# Formation energy and band gap of crystals that contain arsenic

Here are the formation energy and band gap I got for 9 crystals that contain arsenic. All values were calculated in Quantum ESPRESSO 7.5 with PBEsol.

```
crystal            formation energy (eV/atom)  band gap (eV)
Al2In2AsP3 (P3m1)                       -0.34          1.296
Al2Ga3InAs5P (Cm)                       -0.34          0.622
Y2AlGaAs4 (Cm)                          -0.54          0.402
AlInBAs3 (Cm)                           -0.07          0.278
Ga3In4AsP6 (R3m)                        -0.24          0.204
AlB5As3N3 (Cm)                          -0.17          0.000
GaIn2AsN2 (P3m1)                         0.01          0.000
In3As2P (I-4m2)                         -0.19          0.000
AlAg2Ru2As (P4mm)                        0.04          0.000
```

Crystals with a larger band gap mostly had a lower formation energy. This did not hold for AlInBAs3 compared with In3As2P. With a larger band gap of 0.278 eV against 0.000 eV, AlInBAs3 still had a higher formation energy, -0.07 eV/atom against -0.19 eV/atom. Averaged over the 4 crystals that contain phosphorus, the band gap was 0.530 eV. For the others the mean was 0.136 eV.

The calculations did not establish that every crystal here can be made. Several are known only on paper.